# A table of density and volume per atom for crystals that contain silicon

We consider 13 crystals that contain silicon. Their density and volume per atom were computed in VASP 6.6.1 at the r2SCAN+D4 level and are listed below. Do not count the mean atomic mass among the results. You can work it out from the formula.

| crystal | density (g/cm³) | mean atomic mass (u) | volume per atom (Å³) |
|---|---|---|---|
| SiO2 (I4_1/amd) | 3.9 | 20 | 8.492 |
| SiO2 (P3_121) | 2.7 | 20 | 12.420 |
| SiC (rock salt) | 4.1 | 20 | 8.096 |
| SiC (P6_3mc) | 3.2 | 20 | 10.255 |
| SiC (wurtzite) | 3.2 | 20 | 10.253 |
| Mg2Si (antifluorite) | 2.0 | 26 | 20.913 |
| SiS2 (CdI2 type) | 2.8 | 31 | 18.262 |
| SiSeS (P2/m) | 3.8 | 46 | 20.064 |
| Si4Se7S (P3m1) | 4.5 | 58 | 21.322 |
| SiSe2 (CdI2 type) | 4.7 | 62 | 21.704 |
| SiTeS (Ima2) | 3.4 | 63 | 30.842 |
| SiTe2 (Ibam) | 4.5 | 94 | 35.207 |
| SiTe2 (CdI2 type) | 5.6 | 94 | 28.085 |

In this set, SiTe2 (Ibam) has the largest volume per atom: 35.207 Å³. SiC (rock salt) lies at the other end, with 8.096 Å³. Now compare volume per atom and mean atomic mass. Crystals with a larger volume per atom mostly have a higher mean atomic mass as well. This is a tendency, not a strict rule. The trend does not hold for every pair. Compare Mg2Si with SiS2. The volume per atom of Mg2Si is 20.913 Å³, that of SiS2 is 18.262 Å³. But the mean atomic mass of Mg2Si is lower, at 26 u against 31 u. The mean volume per atom is 31.378 Å³ for the 3 crystals that contain tellurium. It is 15.178 Å³ for the others in the table.